**Crystals of four elements: density and volume per atom**

Listed below are 8 crystals of four elements together with their density and volume per atom. All values were obtained from PBEsol calculations performed in VASP.

```
crystal,density (g/cm³),volume per atom (Å³)
Na2FeSnS4 (I-42m),3.0,24.38
Cs4MgAs2Cl12 (R-3m),3.4,28.79
Sr2TiI2N2 (I4/mmm),5.2,22.82
Cs2HgBiF6 (Fm-3m),6.0,21.90
Sc2Ga2InN5 (R3m),6.4,10.76
CaW2PbS6 (P4/mmm),6.5,20.64
ScNbMnCo (P4mm),7.3,14.28
Ti2TaC2N (I4mm),8.6,10.13
```

Crystals with a higher density tend to have a smaller volume per atom, although the relation is not strict. The tendency does not hold for Cs4MgAs2Cl12 and Na2FeSnS4. Although the density of Cs4MgAs2Cl12 is higher (3.4 g/cm³ compared with 3.0 g/cm³), its volume per atom, 28.79 Å³, is larger than that of Na2FeSnS4, 24.38 Å³. The mean atomic mass of Cs4MgAs2Cl12 is 59.54 u, compared with 43.60 u for Na2FeSnS4. This difference outweighs the larger volume per atom of Cs4MgAs2Cl12, which is why Cs4MgAs2Cl12 is the denser crystal. Cs4MgAs2Cl12 shows the largest volume per atom in the set, 28.79 Å³, while Ti2TaC2N shows the smallest, 10.13 Å³.